Crystals of space group F-43m: minimum optical phonon frequency, minimum direct gap, elastic constant C11 and Poisson's ratio

We calculated the minimum optical phonon frequency, minimum direct gap, elastic constant C11 and Poisson's ratio of 6 crystals of space group F-43m with LDA, using SIESTA 5.4.2. The results are listed below.

```
crystal    min. optical phonon at Γ (cm⁻¹)  minimum direct gap (eV)  C11 (GPa)  Poisson's ratio
SiSn6O8                              -43.2                    1.435      66.54             0.32
TiSiO4                               -43.5                    4.422     144.22             0.40
MgGa4CdO8                            128.5                    2.423     233.10             0.34
Mg4SiSnO8                            161.7                    3.209     254.96             0.29
Mg4HfSiO8                            153.3                    4.467     259.38             0.30
HfMnIrGe                             174.5                    0.146     360.74             0.36
```

Compared pair by pair, the crystal whose minimum optical phonon frequency is higher usually has the higher elastic constant C11 too. The tendency does not hold for SiSn6O8 and TiSiO4. Although SiSn6O8 has a higher minimum optical phonon frequency (-43.2 cm⁻¹ against -43.5 cm⁻¹), its elastic constant C11 of 66.54 GPa is lower than the 144.22 GPa of TiSiO4. HfMnIrGe has the highest elastic constant C11 in the table, 360.74 GPa, and SiSn6O8 has the lowest elastic constant C11, 66.54 GPa. A negative frequency in the table stands for an imaginary frequency. It means that the structure is not stable in this form.